Below are 9 films with (010) faces with their electron affinity and ionisation energy. The values come from calculations with LDA, run in GPAW. Before these calculations, all crystal structures had been relaxed with r2SCAN.

```
crystal,crystal structure,film,electron affinity (eV),ionisation energy (eV)
AlIn2As3(010),Imm2,18.9 Å,4.554,5.12
GaIn2AsP2(010),Imm2,12.3 Å,4.407,5.15
OsP2(010),Pnnm,8.8 Å,5.354,5.39
Al2GaAsP2(010),Imm2,3.9 Å,3.850,5.83
PbO2(010),Pbcn,14.8 Å,7.211,7.31
PbCl2(010),Pnma,4.5 Å,4.347,7.42
Al2Se3(010),Cc,10.0 Å,4.444,6.13
AlGaInP3(010),Cm,5.9 Å,5.093,5.68
SrSO3(010),P2_1/m,10.5 Å,2.082,6.01
```

No clear link between ionisation energy and electron affinity appears in these data. PbO2(010) has the largest electron affinity in the table, 7.211 eV. SrSO3(010) has the smallest electron affinity, 2.082 eV.